Band gap and mean nearest-neighbour distance computed for a set of crystals of space group Pmmn that contain germanium

For 11 crystals of space group Pmmn that contain germanium, the band gap and mean nearest-neighbour distance were calculated with PBEsol in GPAW 26.7.0 and are given in the table.

| crystal | band gap (eV) | mean nearest-neighbour distance (Å) |
|---|---|---|
| K3AuGe4 | 0.72 | 2.834 |
| HfTiGe2 | 0.00 | 2.644 |
| ZrTiGe2 | 0.00 | 2.645 |
| Cs3AuGe4 | 0.88 | 2.949 |
| TiSiGe2O8 | 1.64 | 1.842 |
| SiGe2SnO8 | 1.68 | 1.855 |
| Cs3AgGe4 | 0.90 | 2.944 |
| TiVSiGe | 0.00 | 2.511 |
| HfNb3Ge4 | 0.00 | 2.645 |
| Cs3CuGe4 | 0.89 | 2.891 |
| WSiGe | 0.00 | 2.624 |

The band gap and the mean nearest-neighbour distance appear unrelated across these crystals. Moving one element down its group gives no consistent change in the band gap: Cs3CuGe4 0.89 eV, Cs3AgGe4 0.90 eV, Cs3AuGe4 0.88 eV. Measured band gaps are usually larger than those calculated with PBEsol.